## Table of maximum shift of a host atom and outward shift of the neighbours for point defects in crystals that contain aluminium

The table lists maximum shift of a host atom and outward shift of the neighbours for 16 point defects in crystals that contain aluminium, all calculated with PBEsol in the unnamed code.

| crystal | crystal structure | defect | max. shift of a host atom (Å) | mean outward shift of neighbours (Å) |
|---|---|---|---|---|
| Na2AlNiF7 | Imma | Al vacancy, cell of 43 atoms | 0.942 | 0.5 |
| Al4GaSb5 | Imm2 | Sb-on-Al antisite (site 2 of 2), cell of 50 atoms | 0.283 | 0.3 |
| SrAl2 | cubic Laves | Sr-on-Al antisite, cell of 48 atoms | 0.199 | 0.2 |
| Al3InP4 | I-42m | In-on-Al antisite (site 2 of 2), cell of 32 atoms | 0.136 | 0.1 |
| AlRh | CsCl type | Al-on-Rh antisite, cell of 32 atoms | 0.059 | 0.1 |
| Al2GaInO6 | R3 | Ga-on-Al antisite (site 2 of 2), cell of 40 atoms | 0.076 | 0.1 |
| TaAl4Ir5 | P4/mmm | Ta-on-Al antisite (site 1 of 2), cell of 40 atoms | 0.089 | 0.0 |
| Al2Ga3As5 | R3m | Ga-on-As antisite (site 1 of 5), cell of 40 atoms | 0.111 | 0.0 |
| AlIr | CsCl type | Al vacancy, cell of 63 atoms | 0.069 | 0.0 |
| AlRu | CsCl type | Ru-on-Al antisite, cell of 32 atoms | 0.019 | 0.0 |
| AlGa5As4N2 | P3m1 | Ga-on-As antisite (site 3 of 4), cell of 48 atoms | 0.094 | 0.0 |
| Al10Ni3Rh2 | P4/mmm | Ni-on-Rh antisite, cell of 30 atoms | 0.066 | 0.0 |
| La2Al2I | P6_3/mmc | La-on-Al antisite, cell of 30 atoms | 0.472 | -0.2 |
| AlGa3In3Sb7 | R3m | Ga-on-Sb antisite (site 6 of 7), cell of 42 atoms | 0.207 | -0.2 |
| AlSb | I-4m2 | Sb vacancy, +1.6% biaxial strain in the (001) plane, cell of 53 atoms | 0.273 | -0.3 |
| Al2GaSb3 | P3m1 | Ga vacancy, cell of 23 atoms | 0.387 | -0.3 |

Across these crystals, the maximum shift of a host atom showed no clear dependence on the outward shift of the neighbours. Of the crystals listed, the Al vacancy in Na2AlNiF7 had the largest maximum shift of a host atom, 0.942 Å, and the Ru-on-Al antisite in AlRu the smallest maximum shift of a host atom, 0.019 Å.